### Calculated mean nearest-neighbour distance and band gap for crystals of space group P-1

All values of mean nearest-neighbour distance and band gap in this table come from PBE calculations performed with VASP on 7 crystals of space group P-1.

```
crystal     mean nearest-neighbour distance (Å)  band gap (eV)
Cs2Na2SiO4                                 2.09            2.9
Ta2NbMoO8                                  2.03            0.0
Sr5P3O12                                   1.91            0.0
TeSe3O12                                   1.84            0.7
SrAs2H4O8                                  1.37            3.8
CaAs2H4O8                                  1.37            3.8
MgAs2H4O8                                  1.35            3.5
```

In most cases, a larger mean nearest-neighbour distance goes together with a smaller band gap. An exception is Cs2Na2SiO4: its mean nearest-neighbour distance (2.09 Å) is larger than that of Sr5P3O12 (1.91 Å), yet its band gap, 2.9 eV, is larger than that of Sr5P3O12 (0.0 eV). Of all entries, MgAs2H4O8 has the smallest mean nearest-neighbour distance at 1.35 Å, whereas Cs2Na2SiO4 reaches 2.09 Å, the largest mean nearest-neighbour distance listed.